The table below lists the lattice parameter c, elastic constant C12 and maximum zone-centre phonon frequency without LO shift of 12 crystals of space group R3c, all calculated with MACE-MPA-0+D3(BJ) in MACE.

```
crystal,c (Å),C12 (GPa),"max. phonon at Γ, no LO shift (cm⁻¹)"
ScAlO3,13.1698,166.24,718
AlInO3,13.4006,156.58,673
MgTiO3,13.8441,122.72,802
LuGaO3,13.8521,160.12,636
GaInO3,13.9065,151.37,624
NaBiO3,14.2614,73.85,671
HfZnO3,14.2888,71.65,747
ZrZnO3,14.4194,139.39,714
ScInO3,14.5145,141.67,623
NbCuS3,16.6145,124.68,392
NaNbS3,16.8557,59.06,445
LiNbS3,17.0560,50.12,423
```

The highest elastic constant C12 in this table is that of ScAlO3, 166.24 GPa, while the lowest is that of LiNbS3, 50.12 GPa. Broadly speaking, where the lattice parameter c is larger, the elastic constant C12 is lower. Compare ScInO3 with MgTiO3. Although ScInO3 has the larger lattice parameter c of the two (14.5145 Å and 13.8441 Å), its elastic constant C12 of 141.67 GPa is higher than the 122.72 GPa of MgTiO3. NbCuS3 and HfZnO3 form another exception: NbCuS3 has the larger lattice parameter c (16.6145 Å against 14.2888 Å), yet its elastic constant C12 of 124.68 GPa is higher than that of HfZnO3, which is 71.65 GPa. The mean elastic constant C12 is 77.95 GPa for the 3 crystals that contain niobium, and 131.51 GPa for those that do not.